# Results for point defects in crystals that contain platinum: density of states near the Fermi level and maximum atomic spin moment

Calculations with PBEsol in FLEUR MaX-R8.1 gave the density of states near the Fermi level and maximum atomic spin moment shown below for 6 point defects in crystals that contain platinum. Structures: relaxed in advance with PBE, not with the method used for these values.

| crystal | crystal structure | defect | DOS within 0.4 eV of the Fermi level (states/eV per atom) | max. spin moment of an atom (μB) |
|---|---|---|---|---|
| TiAlCoPt | Pmmm | 25% Sc | 0.696 | 0.8 |
| MnPt3 | Cu3Au type | Au-doped, cell of 32 atoms | 0.893 | 3.8 |
| Fe3Pt | Cu3Au type | 8.33% Co | 1.070 | 2.8 |
| CoNiPdPt | Pmmm | 25% Al | 1.331 | 2.0 |
| Co2Ni9Pt | P4/mmm | 11.1% Cu | 1.453 | 1.8 |
| Pt | fcc | Co-doped, cell of 27 atoms | 1.503 | 2.2 |

The extremes of density of states near the Fermi level are 1.503 states/eV per atom for Co-doped Pt and 0.696 states/eV per atom for TiAlCoPt with 25% Sc. No clear relation between the maximum atomic spin moment and the density of states near the Fermi level is apparent in these data.